Listed are 15 point defects in crystals that contain sodium. For each, maximum gap near the Fermi level, change in volume per atom and distance to the site's neighbours were calculated with PBE, using GPAW.

| crystal | crystal structure | defect | max. gap near the Fermi level (eV) | change in volume (%) | mean distance to neighbours (Å) |
|---|---|---|---|---|---|
| Na3BP2 | P2_1/c | Ge-doped, cell of 24 atoms | 1.4 | 1.589 | 1.9628 |
| Na2Ga2Se3 | C2/m | S-doped, cell of 28 atoms | 1.2 | -1.014 | 2.3848 |
| NaF | rock salt | Cd-doped, cell of 32 atoms | 4.1 | 3.584 | 2.4915 |
| Na3CaYSe4 | P-43m | Ti-doped, cell of 36 atoms | 1.7 | -2.368 | 2.5592 |
| NaCuSe | Cmme | 25% Sb, +0.8% biaxial strain in the (110) plane | 0.2 | 3.224 | 2.6053 |
| Na2BrF | P4/mmm | Cl-doped, cell of 32 atoms | 4.6 | -1.587 | 2.6866 |
| Na2TaNbO6 | C2 | 25% Hg | 1.8 | 5.470 | 2.7325 |
| Cs2Na2PBr | P4mm | 12.5% Pb | 0.3 | 3.479 | 2.7579 |
| NaAgCl2 | P2/m | Se-doped, cell of 24 atoms | 1.5 | 1.158 | 2.7628 |
| NaYS2 | R-3m | Bi-doped, cell of 28 atoms | 2.5 | 0.973 | 2.8251 |
| NaS | P-62m | 8.33% Br | 0.6 | 0.922 | 2.8953 |
| Na4BrCl3 | Immm | 8.33% Se, −0.75% biaxial strain in the (100) plane | 3.3 | 0.868 | 2.9478 |
| NaAgBrCl | R3m | 25% Pb | 2.3 | 11.550 | 3.0522 |
| Cs2Na2TeS | P4mm | Sb-doped, cell of 24 atoms | 1.2 | 4.627 | 3.2291 |
| BaNa2Si4 | Ima2 | Ca-doped, cell of 28 atoms | 0.6 | -1.113 | 3.5589 |

The largest value of distance to the site's neighbours belongs to Ca-doped BaNa2Si4 (3.5589 Å), the smallest to Ge-doped Na3BP2 (1.9628 Å). The values of distance to the site's neighbours give no clear indication of change in volume per atom here. Ti-doped Na3CaYSe4 and NaCuSe with 25% Sb have nearly the same distance to the site's neighbours (2.5592 Å and 2.6053 Å) but clearly different change in volume per atom (-2.368 % and 3.224 %).